Density and volume per atom of crystals that contain cadmium

I calculated the density and volume per atom of 12 crystals that contain cadmium with MACE-MPA-0, using MACE, and the values are collected in the table below. I added the mean atomic mass for comparison, but it comes straight from the formula rather than from the calculations.

| crystal | density (g/cm³) | volume per atom (Å³) | mean atomic mass (u) |
|---|---|---|---|
| Zn5CdS6 (P3m1) | 4.13 | 21.181 | 53 |
| ZnCd2Ag4Pd (R-3m) | 9.59 | 17.917 | 104 |
| In2Cd3SiO8 (Cm) | 6.31 | 13.597 | 52 |
| Mn2CdTe3 (P-6m2) | 6.41 | 26.133 | 101 |
| CdCoB2 (Amm2) | 7.09 | 11.302 | 48 |
| ZnCd2SnO4 (Pmm2) | 5.93 | 16.560 | 59 |
| Cd4SiGeSn2O12 (R-3) | 7.17 | 11.346 | 49 |
| MgCd3F8 (Immm) | 4.75 | 14.964 | 43 |
| RbCd3HgAs3 (Pmm2) | 6.23 | 28.265 | 106 |
| Cd3Ni2Pt2Sn3 (Pm) | 10.20 | 19.545 | 120 |
| Zn4CdSe5 (I-4m2) | 5.12 | 24.918 | 77 |
| ZrCd (P4/nmm) | 7.57 | 22.328 | 102 |

Of all the crystals here, RbCd3HgAs3 has the largest volume per atom, 28.265 Å³, and CdCoB2 the smallest volume per atom, 11.302 Å³. There is a loose tendency for crystals with a higher mean atomic mass to have a larger volume per atom too.

An exception I noticed is Cd3Ni2Pt2Sn3: its mean atomic mass of 120 u is above the 101 u of Mn2CdTe3, but its volume per atom, 19.545 Å³, is smaller than the 26.133 Å³ I get for Mn2CdTe3. For the 3 crystals that contain oxygen I get a mean volume per atom of 13.834 Å³, against 20.728 Å³ for all the others.